Below are minimum optical phonon frequency and mean nearest-neighbour distance for 11 crystals of space group P-3m1. They come from calculations with PET-OMAD-S, carried out in UPET.

| crystal | min. optical phonon at Γ (cm⁻¹) | mean nearest-neighbour distance (Å) |
|---|---|---|
| Ti2VC2N | 198 | 2.09 |
| Si5C | 69 | 2.12 |
| CaAl2C2 | 198 | 2.18 |
| YGa2N3 | −132 | 2.20 |
| Na2LiF3 | 127 | 2.20 |
| SrAl2C2 | 142 | 2.23 |
| BaAl2C2 | 94 | 2.28 |
| SiGe5 | 41 | 2.43 |
| Ge2Sn | 38 | 2.51 |
| BeCd5Se6 | −171 | 2.73 |
| Sn3SeS2 | 34 | 2.90 |

- Crystals with a higher minimum optical phonon frequency tend to have a smaller mean nearest-neighbour distance, though not in every case.
- For SrAl2C2 and Si5C the order is different: SrAl2C2 has the higher minimum optical phonon frequency (142 cm⁻¹ versus 69 cm⁻¹), while its mean nearest-neighbour distance (2.23 Å) is larger than that of Si5C (2.12 Å).
- SiGe5 and YGa2N3 form another exception: SiGe5 has the higher minimum optical phonon frequency (41 cm⁻¹ against −132 cm⁻¹), yet its mean nearest-neighbour distance, 2.43 Å, is larger than the 2.20 Å of YGa2N3.
- Taking the 5 crystals that contain carbon separately, their mean minimum optical phonon frequency comes to 140 cm⁻¹, while the others average −10 cm⁻¹.

The phonon frequencies in the table follow the usual convention, with imaginary frequencies written as negative numbers. If one is present, this form of the structure is not stable.